**Computed band gap and effective electron mass for a set of crystals of three elements**

Using SIESTA at the LDA level, the band gap and effective electron mass were computed for 8 crystals of three elements, and the table below reports them. The geometries entering the workflow had already been relaxed using PBEsol, not the method of the property calculations. The mean atomic mass listed here is derived from the formula, not computed by the workflow.

| crystal | structure | band gap (eV) | mean atomic mass (u) | electron mass (mₑ) |
|---|---|---|---|---|
| Al3Ga4N7 | R3m | 2.529 | 33 | 0.23 |
| ZnSnO3 | C2/m | 1.432 | 46 | 0.21 |
| AlAuO2 | R-3m | 0.712 | 64 | 0.55 |
| Ti3GeO8 | P312 | 3.491 | 29 | 1.43 |
| Zr3HfS8 | I-42m | 0.707 | 59 | 0.19 |
| TaAgO3 | R-3c | 1.643 | 67 | 0.44 |
| AlIn2N3 | C2/c | 0.914 | 50 | 0.26 |
| Mg4CdO5 | I-4m2 | 1.836 | 29 | 0.33 |

- The largest band gap in this set belongs to Ti3GeO8 (3.491 eV), and the smallest band gap belongs to Zr3HfS8 (0.707 eV).
- In general, a higher mean atomic mass goes along with a smaller band gap in these crystals, with some exceptions.
- The tendency does not hold for TaAgO3 and Zr3HfS8. Here the crystal with the higher mean atomic mass is TaAgO3 (67 u against 59 u), but the band gap of TaAgO3 (1.643 eV) is larger than that of Zr3HfS8 (0.707 eV).